## Density and volume per atom of elemental crystals

For 10 elemental crystals, density and volume per atom were computed using PBEsol+D3(BJ) in VASP 6.6.1, and the results are collected below.

| crystal | density (g/cm³) | volume per atom (Å³) |
|---|---|---|
| I (bcc) | 6.8 | 31.2 |
| Br (Cmce) | 4.8 | 27.7 |
| Hf (hcp) | 14.3 | 20.8 |
| As (R-3m) | 6.2 | 19.9 |
| Li (P4_132) | 0.6 | 19.9 |
| Ge (P4_32_12) | 6.2 | 19.5 |
| Al (bcc) | 2.8 | 15.9 |
| Al (Immm) | 2.9 | 15.6 |
| Re (hcp) | 21.6 | 14.3 |
| Rh (hcp) | 12.9 | 13.2 |

Of all entries, I has the largest volume per atom (31.2 Å³) and Rh the smallest (13.2 Å³). Plotted against each other, density and volume per atom show no clear pattern for these crystals. Density is the mean atomic mass divided by the volume per atom. With mass in u and volume in Å³, multiplying by 1.6605 gives g/cm³.